## Table of defect formation energy and density of states near the Fermi level for point defects in crystals that contain tellurium

9 point defects in crystals that contain tellurium listed. Their defect formation energy and density of states near the Fermi level were calculated with PBEsol, run in VASP 6.6.1.

| crystal | crystal structure | defect | defect formation energy (eV) | DOS within 0.4 eV of the Fermi level (states/eV per atom) |
|---|---|---|---|---|
| Ga2FeTe4 | P-42m | Fe interstitial, cell of 29 atoms | 0.85 | 0.5 |
| PtTeSe | P2_1/m | Se vacancy, cell of 23 atoms | 1.77 | 0.4 |
| CuBiTeO | P4/nmm | Te vacancy, cell of 31 atoms | 2.26 | 0.1 |
| PtBiTe | P2_13 | Te-on-Pt antisite, cell of 24 atoms | 2.16 | 0.4 |
| Y2TeSe | R-3m | Te vacancy, cell of 27 atoms | 3.46 | 0.5 |
| CdSnTe2 | R-3m | Sn interstitial, cell of 29 atoms | 1.70 | 0.3 |
| ScTe | P6_3/mmc | Sc interstitial, cell of 33 atoms | 4.60 | 0.7 |
| InTe | rock salt | Te-on-In antisite, cell of 32 atoms | 0.25 | 0.4 |
| PdTeSe | P3m1 | Pd vacancy, cell of 26 atoms | 1.56 | 0.4 |

Largest value of defect formation energy is for the Sc interstitial in ScTe (4.60 eV). Smallest is for the Te-on-In antisite in InTe (0.25 eV). Defect formation energy and density of states near the Fermi level do not follow each other here in any clear way.

Defects: neutral. Energies: atoms exchanged with the pure elements.